Consider 16 crystals of two elements. For each of them, volume per atom and density were calculated with PET-OMat-S+D3(BJ), using UPET, and the results are collected in the table.

```
crystal     structure  volume per atom (Å³)  density (g/cm³)
Hf3N4           Fd-3m                  13.1           10.744
FeAs2            Pnnm                  14.8            7.709
Ag2S     antifluorite                  19.2            7.136
HgBr2          Cmc2_1                  32.5            6.136
FeB2             Pnma                   7.0            6.084
GaTe           P6_3mc                  29.8            5.493
BiBr3          P2_1/c                  35.4            5.261
MgI2        CdI2 type                  33.5            4.600
In2S3          Cmc2_1                  23.7            4.568
MgTe           P6_422                  28.9            4.357
ZnCl2            R-3m                  21.3            3.546
Si3N4           I-43d                   9.6            3.471
SrH2             Pnma                  14.4            3.456
Rb2Se    antifluorite                  42.5            3.254
Se2C           rutile                  30.0            3.139
NaF         rock salt                  12.3            2.823
```

At the top of the range stands Hf3N4, with a density of 10.744 g/cm³. At the bottom stands NaF, with 2.823 g/cm³. Comparing volume per atom with density row by row, no consistent pattern appears. The relation we use is simple: density is mean atomic mass divided by volume per atom, and for masses in u and volumes in Å³ the result is multiplied by 1.6605 to give g/cm³.